Listed below are 10 crystals that contain oxygen, each with its minimum optical phonon frequency and density of states near the Fermi level, all calculated with PBEsol as implemented in the unnamed plane-wave code.

| crystal | min. optical phonon at Γ (cm⁻¹) | DOS within 0.2 eV of the Fermi level (states/eV per atom) |
|---|---|---|
| VO2 (rutile) | -244.1 | 0.502 |
| BaPdS2O (Cmcm) | -81.4 | 0.489 |
| HfNbPb2O6 (P4/mmm) | -72.2 | 0.369 |
| TiNbPb2O6 (P4/mmm) | -26.9 | 0.241 |
| CdCu2SiSeO3 (Cm) | 58.7 | 0.170 |
| La2NiSiO6 (P4/mmm) | 86.5 | 0.163 |
| EuGaO3 (C2/m) | 97.2 | 0.881 |
| Ba2TiNbO6 (P4/mmm) | 98.2 | 0.198 |
| CaVO3 (cubic perovskite) | 101.7 | 0.298 |
| TaWO4 (Cmmm) | 125.1 | 0.436 |

Within this set, the highest minimum optical phonon frequency belongs to TaWO4 (125.1 cm⁻¹), while the lowest minimum optical phonon frequency is found for VO2 (-244.1 cm⁻¹). Within this set of crystals, the minimum optical phonon frequency does not appear to depend on the density of states near the Fermi level in any systematic way. Negative values in the table of phonon frequencies should be read as imaginary frequencies. Their presence shows that the structure, as given, is not stable. Calculations of this kind do not establish whether all of these crystals can be made, and some of them exist only on paper.